These are my PBEsol results from GPAW for 10 crystals of space group P6_3/mmc that contain bromine, listing the band gap, mean nearest-neighbour distance and lattice parameter c of each.

| crystal | band gap (eV) | mean nearest-neighbour distance (Å) | c (Å) |
|---|---|---|---|
| CsScBr3 | 0.00 | 2.92 | 6.13 |
| CsTiBr3 | 0.00 | 2.84 | 5.81 |
| CsHfBr3 | 0.00 | 2.92 | 5.66 |
| CuBr | 0.37 | 2.37 | 5.79 |
| CsHgBr3 | 1.67 | 3.02 | 6.84 |
| CsCdBr3 | 2.85 | 2.97 | 6.70 |
| RbZnBr3 | 3.04 | 2.81 | 6.31 |
| CsZnBr3 | 3.25 | 2.83 | 6.33 |
| CsMgBr3 | 4.10 | 2.89 | 6.47 |
| CsBr | 4.17 | 3.53 | 7.15 |

CsBr has the largest lattice parameter c in the table at 7.15 Å, and CsHfBr3 has the smallest lattice parameter c at 5.66 Å. The band gap and the lattice parameter c follow each other fairly well: a larger band gap mostly means a larger lattice parameter c, with some exceptions. One case that doesn't fit is CsZnBr3 compared with CsHgBr3. The band gap of CsZnBr3 is 3.25 eV and that of CsHgBr3 is 1.67 eV, but the lattice parameter c of CsZnBr3 (6.33 Å) is smaller than the 6.84 Å of CsHgBr3. Replacing one element by the next one down its group (CsZnBr3 6.33 Å, CsCdBr3 6.70 Å, CsHgBr3 6.84 Å) raises the lattice parameter c every time.